Computed defect formation energy, density of states near the Fermi level and maximum shift of a host atom for point defects in crystals that contain aluminium

So we have 14 point defects in crystals that contain aluminium. For each, the table shows the defect formation energy, density of states near the Fermi level and maximum shift of a host atom, calculated with r2SCAN. The code was the unnamed code.

```
crystal     crystal structure                                              defect  defect formation energy (eV)  DOS within 0.4 eV of the Fermi level (states/eV per atom)  max. shift of a host atom (Å)
TiNbAl12W2             I4/mmm                  Ti-on-W antisite, cell of 32 atoms                        -1.363                                                       0.23                           0.02
Al2NiRu                P4/mmm                        Ni vacancy, cell of 31 atoms                         1.431                                                       0.34                           0.05
NbAlCo2               Heusler                 Nb-on-Co antisite, cell of 32 atoms                         2.557                                                       0.33                           0.08
TiAlNi2               Heusler                 Al-on-Ni antisite, cell of 32 atoms                         0.846                                                       0.69                           0.08
Ti4Al2WC3                 R3m          Ti vacancy (site 1 of 4), cell of 39 atoms                         6.459                                                       0.34                           0.09
AlNi                     R-3m                 Ni-on-Al antisite, cell of 32 atoms                        -0.346                                                       0.52                           0.09
Hf2AlN               P6_3/mmc                    H interstitial, cell of 33 atoms                        -0.065                                                       0.32                           0.11
TiAl2Ag                P4/mmm                        Al vacancy, cell of 31 atoms                         1.753                                                       0.47                           0.11
Zr3AlIn2               P4/mmm                    H interstitial, cell of 25 atoms                        -0.078                                                       0.58                           0.12
AlSi2O6                  C222                        Al vacancy, cell of 35 atoms                        16.225                                                       0.70                           0.15
Al3Fe2                 I4/mmm                 Al-on-Fe antisite, cell of 25 atoms                         0.688                                                       0.46                           0.15
TiAl5Co                P4/mmm  Co-on-Al antisite (11-fold site), cell of 28 atoms                         0.843                                                       0.44                           0.32
Sr4AlMoO8                Cmmm                   Al interstitial, cell of 29 atoms                         1.407                                                       0.09                           0.53
MgAl2Cu                  Cmcm                   Al interstitial, cell of 33 atoms                         2.031                                                       0.24                           2.63
```

Compare the defect formation energy with the maximum shift of a host atom. There's no clear pattern in this table.